Using PBEsol as implemented in Quantum ESPRESSO 7.5, we obtain the mean nearest-neighbour distance and band gap of 8 crystals that contain barium, shown in the table.

```
crystal,mean nearest-neighbour distance (Å),band gap (eV)
BaSO4 (F-43m),1.739,4.571
BaCaFeH6 (F-43m),1.832,1.153
BaLaPbPO6 (F-43m),2.025,2.801
BaSrZrTiO6 (Pmm2),2.105,2.462
BaNaNbBiO6 (F-43m),2.192,0.000
Ba2SnPbO6 (Fm-3m),2.250,0.000
Ba2CuTe3 (P-6),2.781,0.000
Ba2SbF (P4/mmm),2.925,0.000
```

The data show a broad trend in which the band gap is smaller where the mean nearest-neighbour distance is larger. Compared with BaCaFeH6, BaLaPbPO6 has a larger mean nearest-neighbour distance (2.025 Å against 1.832 Å) but a larger band gap (2.801 eV against 1.153 eV), contrary to the trend. The mean nearest-neighbour distance ranges from 1.739 Å for BaSO4 to 2.925 Å for Ba2SbF.

Band gaps calculated with PBEsol are usually smaller than measured ones.